# Outward shift of the neighbours and defect formation energy in a set of point defects in crystals that contain sulfur

Here we have calculated the outward shift of the neighbours and defect formation energy for 9 point defects in crystals that contain sulfur, using rVV10 as the method and the unnamed code as the program, and collected the results in a table.

| crystal | crystal structure | defect | mean outward shift of neighbours (Å) | defect formation energy (eV) |
|---|---|---|---|---|
| MnSbS3 | R-3 | S-on-Sb antisite, cell of 30 atoms | -0.2 | 1.1 |
| ZrPtTeS3 | P3m1 | S-on-Te antisite, cell of 24 atoms | -0.1 | -0.5 |
| ZrSnS4 | P2/m | Sn-on-S antisite (next to 2 Sn and 1 Zr), cell of 24 atoms | 0.1 | 0.6 |
| Pt3SnSe4S4 | P2/m | S-on-Pt antisite (site 3 of 3), cell of 24 atoms | 0.1 | 2.4 |
| Hf2TaSnS8 | P3m1 | S vacancy (site 7 of 8), cell of 47 atoms | 0.0 | 4.2 |
| ZrHf3S8 | P-3m1 | S vacancy (site 2 of 4), cell of 35 atoms | 0.3 | 3.6 |
| VMoTe3S | P3m1 | Te vacancy (site 1 of 3), cell of 23 atoms | 0.4 | 1.2 |
| W2Se3S | P3m1 | W vacancy (next to 6 Se), cell of 23 atoms | 0.0 | 4.1 |
| W2Mo2TeS7 | Cm | S vacancy (site 2 of 7), cell of 23 atoms | 0.0 | 3.3 |

- Sorting the table by defect formation energy leaves the values of outward shift of the neighbours in no recognisable order, so the two appear unrelated in this set.
- Of all the crystals listed, the S vacancy in Hf2TaSnS8 has the highest defect formation energy (4.2 eV) and the S-on-Te antisite in ZrPtTeS3 the lowest (-0.5 eV).
- It can also help to split the table into groups. The 3 crystals that contain zirconium have a mean defect formation energy of 1.2 eV, while the rest have a mean of 2.7 eV.